## Computed values for crystals that contain nitrogen: mean nearest-neighbour distance, formation energy and maximum zone-centre phonon frequency without LO shift

Calculated with PET-OMat-S in UPET, the mean nearest-neighbour distance, formation energy and maximum zone-centre phonon frequency without LO shift of 11 crystals that contain nitrogen are set out below. The column of mean atomic mass follows directly from each formula rather than from the calculations.

| crystal | structure | mean nearest-neighbour distance (Å) | formation energy (eV/atom) | mean atomic mass (u) | max. phonon at Γ, no LO shift (cm⁻¹) |
|---|---|---|---|---|---|
| Al8P3N5 | P3m1 | 2.02 | -0.8685 | 23.7 | 774.3 |
| Al2Ga2SbN3 | Pm | 2.02 | -0.3044 | 44.6 | 741.7 |
| Y2Sc2InN5 | C2/m | 2.31 | -1.4143 | 45.3 | 575.0 |
| Zr4VN5 | R-3m | 2.24 | -1.6267 | 48.6 | 520.5 |
| In3BN4 | Pm | 1.87 | 0.0580 | 51.4 | 1009.0 |
| GeSn2N4 | P2_1/m | 1.94 | 0.1699 | 52.3 | 807.3 |
| NbN | rock salt | 2.23 | -0.9014 | 53.5 | 329.3 |
| MgHfN2 | I4_1/amd | 2.20 | -1.5329 | 57.7 | 550.6 |
| TaCrMo4N6 | P3m1 | 2.15 | -0.5661 | 58.4 | 543.9 |
| AlWN2 | Pmm2 | 2.12 | -0.3844 | 59.7 | 608.1 |
| AlIn4P4N | R3m | 2.42 | -0.0990 | 62.4 | 504.3 |

The maximum zone-centre phonon frequencies without LO shift and mean nearest-neighbour distances broadly run in opposite directions: crystals with a higher maximum zone-centre phonon frequency without LO shift mostly show a smaller mean nearest-neighbour distance. One departure from the tendency involves Y2Sc2InN5 and NbN. Although Y2Sc2InN5 has the higher maximum zone-centre phonon frequency without LO shift of the two, at 575.0 cm⁻¹ against 329.3 cm⁻¹, its mean nearest-neighbour distance of 2.31 Å is larger than the 2.23 Å of NbN. At 1009.0 cm⁻¹, the maximum zone-centre phonon frequency without LO shift of In3BN4 is the highest in the table. The maximum zone-centre phonon frequency without LO shift of NbN, at 329.3 cm⁻¹, is the lowest.